# Minimum optical phonon frequency and density across crystals of space group P2 that contain oxygen

The table below lists 13 crystals of space group P2 that contain oxygen with their minimum optical phonon frequency and density, all of them calculated with PBE in VASP 6.6.1.

<table>
<tr><th>crystal</th><th>min. optical phonon at Γ (cm⁻¹)</th><th>density (g/cm³)</th></tr>
<tr><td>MgZnW2O8</td><td>87</td><td>7.1</td></tr>
<tr><td>NaAlMo2O8</td><td>45</td><td>4.6</td></tr>
<tr><td>HfTi3O8</td><td>106</td><td>5.7</td></tr>
<tr><td>SiGe3O8</td><td>188</td><td>5.7</td></tr>
<tr><td>SiGe2SnO8</td><td>157</td><td>5.9</td></tr>
<tr><td>LiAlW2O8</td><td>97</td><td>6.9</td></tr>
<tr><td>HfSi3O8</td><td>128</td><td>6.1</td></tr>
<tr><td>AlAuMo2O8</td><td>-33</td><td>6.6</td></tr>
<tr><td>AlAgMo2O8</td><td>-45</td><td>5.5</td></tr>
<tr><td>HfSi2SnO8</td><td>127</td><td>5.9</td></tr>
<tr><td>Zr3HfO8</td><td>118</td><td>6.3</td></tr>
<tr><td>HfSiGe2O8</td><td>115</td><td>6.8</td></tr>
<tr><td>TiSiO4</td><td>30</td><td>2.3</td></tr>
</table>

Sorting by minimum optical phonon frequency leaves the densities scattered, so for this set there is no clear link between them. SiGe3O8 comes out with the highest minimum optical phonon frequency in the table, 188 cm⁻¹, while AlAgMo2O8 has the lowest, -45 cm⁻¹.

The volumes from PBE are usually a little larger than measured ones, and the densities correspondingly a little too low. Keep in mind that the table lists imaginary frequencies as negative ones. Whenever one appears, the structure is unstable in the form we gave it.